We have now calculated the effective electron mass, minimum direct gap and volume per atom for 18 crystals that contain aluminium, using r2SCAN+D3(BJ) in the unnamed code, and the results are collected in the table.

| crystal | structure | electron mass (mₑ) | minimum direct gap (eV) | volume per atom (Å³) |
|---|---|---|---|---|
| YAl3O6 | R3 | 0.478 | 5.937 | 9.505 |
| AlCl3 | C2/m | 0.990 | 5.923 | 22.175 |
| LaScAl2O6 | P-3m1 | 2.300 | 4.218 | 11.742 |
| AlB3N4 | Imm2 | 0.713 | 3.360 | 10.344 |
| Ga3AlN4 | Pm | 0.224 | 2.951 | 11.031 |
| Zn2AlCuS4 | I-42m | 0.221 | 2.292 | 18.671 |
| Y3AlN4 | Pm | 0.359 | 2.213 | 15.502 |
| AlPSe2S2 | C2 | 0.669 | 2.108 | 23.952 |
| Al2TeSe | R3m | 0.391 | 1.848 | 27.988 |
| Al2Se5 | C2/m | 0.293 | 1.773 | 24.907 |
| AlGaIn4P6 | Cm | 0.131 | 1.498 | 23.537 |
| AlGa2As3 | P3m1 | 0.083 | 1.377 | 22.470 |
| AlGa2In3N6 | Cm | 0.129 | 1.095 | 13.087 |
| Zn2Al2Se5 | P-3m1 | 0.303 | 1.010 | 22.145 |
| Al2Bi2Te3S3 | Pm | 0.258 | 0.783 | 26.747 |
| AlGa3InAs5 | R3m | 0.057 | 0.603 | 23.553 |
| AlGa2In3Sb6 | C2 | 0.031 | 0.416 | 31.518 |
| AlGa2In3Sb6 | Cm | 0.038 | 0.395 | 31.518 |

AlCl3 and Zn2Al2Se5 have almost the same volume per atom (22.175 Å³ and 22.145 Å³), but their minimum direct gap differs clearly, 5.923 eV against 1.010 eV. On the whole, the minimum direct gap goes down as the volume per atom goes up, although some crystals may not fit the trend. The trend does not hold for AlPSe2S2 compared with AlGa2In3N6. With 23.952 Å³ against 13.087 Å³, AlPSe2S2 has the larger volume per atom, but its minimum direct gap of 2.108 eV is larger than that of AlGa2In3N6, which is 1.095 eV. Averaged over the 4 crystals that contain nitrogen, the volume per atom is 12.491 Å³. The other crystals average 22.888 Å³. As a caveat, this kind of calculation does not show which of these crystals can be made, and some exist only on paper.